## Lattice parameter c and volume per atom across a set of crystals of space group Immm that contain rhenium

The table below gives the lattice parameter c and volume per atom of 7 crystals of space group Immm that contain rhenium, calculated with PBE in VASP. The mean atomic mass in the table is not a calculated result. It follows directly from the chemical formula.

| crystal | mean atomic mass (u) | c (Å) | volume per atom (Å³) |
|---|---|---|---|
| NdFe10Re2 | 83 | 8.712 | 13.4 |
| TbFe10Re2 | 84 | 8.622 | 13.1 |
| PrFe6Ni4Re2 | 83 | 8.616 | 13.3 |
| YFe10Re2 | 78 | 8.614 | 13.1 |
| DyFe10Re2 | 84 | 8.609 | 13.1 |
| CrReO4 | 50 | 6.805 | 10.5 |
| ReB4 | 46 | 5.686 | 8.5 |

Of all the crystals listed, NdFe10Re2 has the largest lattice parameter c (8.712 Å) and ReB4 the smallest (5.686 Å). You will see that volume per atom and lattice parameter c tend to rise together: where the volume per atom is larger, the lattice parameter c is mostly larger as well. PrFe6Ni4Re2 and TbFe10Re2 run against this: PrFe6Ni4Re2 has the larger volume per atom (13.3 Å³ against 13.1 Å³), yet its lattice parameter c is smaller (8.616 Å against 8.622 Å).